## Table of effective hole mass and mean nearest-neighbour distance for crystals that contain silicon

This table collects calculated effective hole mass and mean nearest-neighbour distance for 11 crystals that contain silicon, obtained with r2SCAN in VASP.

```
crystal              hole mass (mₑ)  mean nearest-neighbour distance (Å)
SiGe2 (I-4m2)                   0.1                               2.4116
Si5GeSn2 (Pm)                   0.1                               2.4090
Si11Ge3 (Imm2)                  0.2                               2.3704
Zn2Cu4SiGeS8 (C2)               0.7                               2.2344
ZnSiN2 (R-3m)                   0.7                               1.9861
ZnCd3Si2Ge2O12 (P1)             1.7                               1.8935
SiGeSn2O8 (Cmm2)                1.5                               1.8703
In2Si2O7 (Fd-3m)                1.6                               1.8655
Mg2SiGeO6 (R3)                  2.3                               1.8489
SiGe2SnO8 (Pmmn)                1.4                               1.8462
Zr3Si3N8 (R3)                   1.8                               1.8023
```

The mean effective hole mass is 1.7 mₑ for the 5 crystals that contain oxygen and 0.6 mₑ for the others. Crystals with a larger effective hole mass tend to have a smaller mean nearest-neighbour distance. An exception appears when ZnCd3Si2Ge2O12 is compared with SiGe2SnO8. With an effective hole mass of 1.7 mₑ against 1.4 mₑ, ZnCd3Si2Ge2O12 has the larger effective hole mass, while its mean nearest-neighbour distance (1.8935 Å) is larger than that of SiGe2SnO8 (1.8462 Å).